**Calculated change in volume per atom and distance to the site's neighbours for point defects in crystals that contain silicon**

Each of the 8 point defects in crystals that contain silicon in the table has its change in volume per atom and distance to the site's neighbours listed, as calculated with MACE-MPA-0 in MACE 0.3.16.

```
crystal,crystal structure,defect,change in volume (%),mean distance to neighbours (Å)
Si3Sn,R3m,8.33% Bi,4.66,2.6869
Si2N2O,Cmc2_1,"W-doped, cell of 60 atoms",1.83,1.9344
ZnAg6Si,Pmm2,"In-doped, cell of 32 atoms",1.70,2.9669
HfSiSe,P4/nmm,"Br-doped, −1% biaxial strain in the (001) plane, cell of 48 atoms",1.57,2.7698
LaIrSi3,I4mm,"Ba-doped, cell of 25 atoms",1.32,3.3308
Ti3TaSi4,Pmmm,"Zr-doped, cell of 32 atoms",0.94,2.8582
W3MoSi8,P2/m,"Al-doped, cell of 24 atoms",0.68,2.6405
SiGe,R3m,"Al-doped, +2.4% biaxial strain in the (0001) plane, cell of 32 atoms",0.39,2.4965
```

Sorting the crystals by change in volume per atom leaves the distances to the site's neighbours without a clear trend. The distance to the site's neighbours ranges from 1.9344 Å for W-doped Si2N2O up to 3.3308 Å for Ba-doped LaIrSi3.